**A comparison of lattice parameter a and minimum optical phonon frequency in crystals of space group P-4m2**

The table gives calculated values of the lattice parameter a and minimum optical phonon frequency for 9 crystals of space group P-4m2. The calculations were done in VASP with rSCAN. The column with the mean atomic mass follows from the formula alone and is not a calculated result.

```
crystal  a (Å)  min. optical phonon at Γ (cm⁻¹)  mean atomic mass (u)
GaInSb2   4.48                            51.82                 107.0
In2AsP    4.25                            56.68                  83.9
Al2SbAs   4.19                            86.77                  62.7
GaInAs2   4.15                            48.94                  83.6
Mg3HgS4   4.06                            36.89                  50.2
InBP2     3.58                           134.00                  46.9
GaBP2     3.48                           165.00                  35.6
GaInN2    3.34                           162.73                  53.1
SiSnC2    3.30                           241.28                  42.7
```

On the whole, the minimum optical phonon frequency tends to be lower where the lattice parameter a is larger. In2AsP departs from this tendency: its lattice parameter a is larger than that of Mg3HgS4 (4.25 Å against 4.06 Å), yet its minimum optical phonon frequency is higher (56.68 cm⁻¹ against 36.89 cm⁻¹). Among these crystals, the minimum optical phonon frequency is highest for SiSnC2 (241.28 cm⁻¹) and lowest for Mg3HgS4 (36.89 cm⁻¹).